Calculated density of states near the Fermi level and mean nearest-neighbour distance for crystals of four elements

The following table covers 10 crystals of four elements and gives their density of states near the Fermi level and mean nearest-neighbour distance as calculated with PBE+D3(BJ) in VASP. The mean atomic mass does not come from the calculations. It follows directly from the formula.

<table>
<tr><th>crystal</th><th>DOS within 0.2 eV of the Fermi level (states/eV per atom)</th><th>mean atomic mass (u)</th><th>mean nearest-neighbour distance (Å)</th></tr>
<tr><td>NbSnTe2Se2 (P3m1)</td><td>0.756</td><td>104.13</td><td>2.7703</td></tr>
<tr><td>TaFeP2Cl2 (P-6m2)</td><td>0.445</td><td>61.61</td><td>2.3972</td></tr>
<tr><td>Cd2SbPTe6 (Cm)</td><td>0.380</td><td>114.32</td><td>2.7447</td></tr>
<tr><td>Ti2TeSeS2 (P3m1)</td><td>0.378</td><td>61.07</td><td>2.5022</td></tr>
<tr><td>In4Te4SeS (C2/m)</td><td>0.338</td><td>108.07</td><td>2.8791</td></tr>
<tr><td>AlIn3Bi2Sb2 (Fmm2)</td><td>0.283</td><td>129.12</td><td>2.9336</td></tr>
<tr><td>Ag2SiPbO4 (Pmmm)</td><td>0.203</td><td>64.38</td><td>2.1360</td></tr>
<tr><td>InB3AsN3 (Pmm2)</td><td>0.197</td><td>33.02</td><td>1.5283</td></tr>
<tr><td>AgSbPCl (Amm2)</td><td>0.194</td><td>74.01</td><td>2.6208</td></tr>
<tr><td>ZrSnSe2S2 (Pm)</td><td>0.170</td><td>72.00</td><td>2.5846</td></tr>
</table>

At 2.9336 Å, the mean nearest-neighbour distance of AlIn3Bi2Sb2 is the largest in the set. InB3AsN3 has the smallest, 1.5283 Å. A larger mean nearest-neighbour distance usually goes with a higher mean atomic mass in this set. Compare Ti2TeSeS2 and Ag2SiPbO4. The mean nearest-neighbour distance of Ti2TeSeS2 is larger, 2.5022 Å against 2.1360 Å, yet its mean atomic mass of 61.07 u is lower than the 64.38 u of Ag2SiPbO4.

Calculations of this kind do not show whether all of these crystals can be made, and some of them exist only on paper.